## Calculated electron affinity and ionisation energy for films with (11-20) faces

In this experiment 8 films with (11-20) faces were calculated with revPBE+D3(BJ) in Quantum ESPRESSO, and their electron affinity and ionisation energy are set out below. Structural relaxation preceded these calculations and was done with PBE.

```
crystal              crystal structure                    film  electron affinity (eV)  ionisation energy (eV)
Mg2Sn2TeSeC2(11-20)                  –  8 Å, Se at the surface                    4.27                   4.398
MgSnTeC(11-20)                       –  8 Å, Te at the surface                    4.23                   4.452
In2CO(11-20)                      P3m1                   7.4 Å                    4.74                   4.772
In2SbP(11-20)                      R3m                   6.7 Å                    4.27                   4.776
MgZnO2(11-20)                    P-6m2                   8.8 Å                    3.32                   4.817
Mg2Zn2HgTe5(11-20)                 R3m                   9.0 Å                    3.72                   5.327
ZnSe(11-20)                   wurtzite                  10.1 Å                    3.70                   5.714
Zn2SeS(11-20)                     P3m1                   9.9 Å                    3.58                   5.815
```

The electron affinity and the ionisation energy broadly run against each other: crystals whose electron affinity is larger mostly have a lower ionisation energy. A departure from this is found for ZnSe(11-20) and MgZnO2(11-20). Although the electron affinity of ZnSe(11-20) is larger (3.70 eV versus 3.32 eV), its ionisation energy is higher (5.714 eV versus 4.817 eV). A mean ionisation energy of 5.418 eV is found for the 4 crystals that contain zinc, and of 4.599 eV for the rest. The highest ionisation energy belongs to Zn2SeS(11-20) (5.815 eV) and the lowest to Mg2Sn2TeSeC2(11-20) (4.398 eV).